This table covers 9 crystals of three elements. For each one it gives the longitudinal speed of sound, Debye temperature and minimum optical phonon frequency. We calculated these with SevenNet-l3i5, using SevenNet.

```
crystal          structure  longitudinal speed of sound (km/s)  elastic Debye temperature (K)  min. optical phonon at Γ (cm⁻¹)
Gd2TeSe               R-3m                               3.371                            185                            77.67
TaCo2Ru             P4/mmm                               4.738                            273                            66.48
Ni2SiGe             P2_1/m                               5.636                            365                           112.04
HfTiO2                 P-6                               6.063                            479                            91.91
Al3AsP2               P3m1                               6.853                            440                            79.19
NbGaO4                P2/c                               6.880                            498                           122.91
Cr2Al2C3              C2/m                               7.112                            575                           188.71
B3AsP2              Cmc2_1                               8.281                            672                           119.77
MgTiO3    cubic perovskite                               9.156                            719                          -281.74
```

The highest Debye temperature belongs to MgTiO3, with 719 K. The lowest Debye temperature belongs to Gd2TeSe, with 185 K. There is a trend in the table. Crystals with a higher longitudinal speed of sound tend to have a higher Debye temperature. Al3AsP2 does not fit the trend when compared with HfTiO2. It has the higher longitudinal speed of sound of the two (6.853 km/s and 6.063 km/s). However, its Debye temperature is lower (440 K and 479 K).

Some frequencies in the table are negative. These are imaginary frequencies. They show that the structure is not stable in this form.